**Maximum shift of a host atom, outward shift of the neighbours and defect formation energy of point defects in crystals that contain zinc**

I ran 7 point defects in crystals that contain zinc through VASP at the PBEsol level. The table gives their maximum shift of a host atom, outward shift of the neighbours and defect formation energy.

| crystal | crystal structure | defect | max. shift of a host atom (Å) | mean outward shift of neighbours (Å) | defect formation energy (eV) |
|---|---|---|---|---|---|
| ZnCdSeS | P3m1 | Se vacancy, cell of 35 atoms | 1.16 | -0.223 | 3.340 |
| ZnCdW2O8 | P2 | O vacancy (site 1 of 4), cell of 23 atoms | 0.86 | -0.219 | 4.247 |
| Zn2SeS | P-4m2 | Zn vacancy, cell of 31 atoms | 0.20 | -0.120 | 3.489 |
| Mg2Zn2SeS3 | P3m1 | Mg-on-Zn antisite (next to 1 S and 3 Se), cell of 32 atoms | 0.11 | 0.078 | -0.992 |
| ZnIn2S4 | spinel | Zn-on-In antisite, cell of 28 atoms | 0.10 | -0.086 | 1.289 |
| ZnS | R3m | Zn vacancy (site 1 of 5), cell of 29 atoms | 0.09 | -0.079 | 2.436 |
| MgZnAg6 | P4/mmm | Zn-on-Mg antisite, cell of 32 atoms | 0.03 | -0.026 | 0.570 |

There is a rough inverse trend. A higher defect formation energy mostly comes with a smaller outward shift of the neighbours. Compare the O vacancy in ZnCdW2O8 with the Se vacancy in ZnCdSeS. The O vacancy in ZnCdW2O8 has a higher defect formation energy (4.247 eV against 3.340 eV). Its outward shift of the neighbours, though, is larger: -0.219 Å against -0.223 Å. Of all these crystals, the Mg-on-Zn antisite in Mg2Zn2SeS3 has the largest outward shift of the neighbours and the Se vacancy in ZnCdSeS the smallest. The values are 0.078 Å and -0.223 Å. For the defects: they are neutral, and atoms go to or come from the pure elements.